Calculations with revPBE, performed in GPAW, provide the densities of states near the Fermi level of the 8 crystals of space group Pmm2 gathered in the following table. Before these calculations, the crystal structures had been relaxed with PBEsol. Unlike the other columns, the mean atomic mass is fixed by the formula and needs no calculation.

```
crystal   DOS within 0.2 eV of the Fermi level (states/eV per atom)  mean atomic mass (u)
AlInSbN                                                         0.3                  69.4
TiPbTeO2                                                        0.1                  82.9
Ge2SnAs                                                         0.4                  84.7
ZrW3Si4                                                         0.4                  94.4
GeSnPbC                                                         0.3                 102.6
Ge2SnPb                                                         0.5                 117.8
Ru5Re3                                                          0.8                 133.0
Ir5Re3                                                          0.7                 190.0
```

The density of states near the Fermi level ranges from 0.1 states/eV per atom for TiPbTeO2 to 0.8 states/eV per atom for Ru5Re3. Crystals with a higher mean atomic mass tend to have a higher density of states near the Fermi level as well. Among the departures from this tendency is GeSnPbC. Its mean atomic mass of 102.6 u exceeds the 84.7 u of Ge2SnAs, whereas its density of states near the Fermi level (0.3 states/eV per atom) is lower than the 0.4 states/eV per atom found for Ge2SnAs. The mean density of states near the Fermi level is 0.3 states/eV per atom among the 3 crystals that contain lead and 0.5 states/eV per atom among the remaining ones.